### Band gaps for crystals that contain barium

The values in the table are not measured but calculated: band gaps for 18 crystals that contain barium, obtained with HSE06 in Quantum ESPRESSO. The structures were not relaxed with the same method: that step was done earlier with r2SCAN. Keep in mind that the mean atomic mass needs no calculation of this kind, since the formula alone fixes it.

```
crystal            structure  mean atomic mass (u)  band gap (eV)
BaZrO3      cubic perovskite                  55.3           4.66
Ba2S3                 I4_1md                  74.2           2.63
Ba3MgO4                Pm-3m                  62.5           1.69
Ba2SrWO6                 R-3                  64.2           4.46
BaLiTiNbO6             F-43m                  38.1           3.05
Ba2ZrTiO6               P4mm                  51.0           3.91
BaSr2Ti3O9             P-3m1                  40.0           3.25
Ba2AuP               Heusler                 125.7           1.00
Ba2TaAlO6              Fm-3m                  57.9           5.15
BaTiO3                  Amm2                  46.6           3.71
BaSrS3                I4_1md                  64.2           2.53
Ba3HfTi2O9             P-3m1                  55.3           3.60
BaSr3S6                 Imm2                  59.3           2.29
BaTiO3      cubic perovskite                  46.6           3.18
BaNaTiNbO6             F-43m                  39.7           3.04
BaO                 P6_3/mmc                  76.7           3.44
BaZrAl2O6             P4/mmm                  37.9           2.99
BaS                rock salt                  84.7           3.09
```

The band gap ranges from 1.00 eV for Ba2AuP up to 5.15 eV for Ba2TaAlO6. Comparing the band gap and the mean atomic mass column, we find no clear trend between them. With band gaps of 3.05 eV and 3.09 eV, BaLiTiNbO6 and BaS are close in band gap, but their mean atomic masses (38.1 u and 84.7 u) are not. If we separate the 13 crystals that contain oxygen from the rest, the mean band gap is 3.55 eV for the first group and 2.31 eV for the second.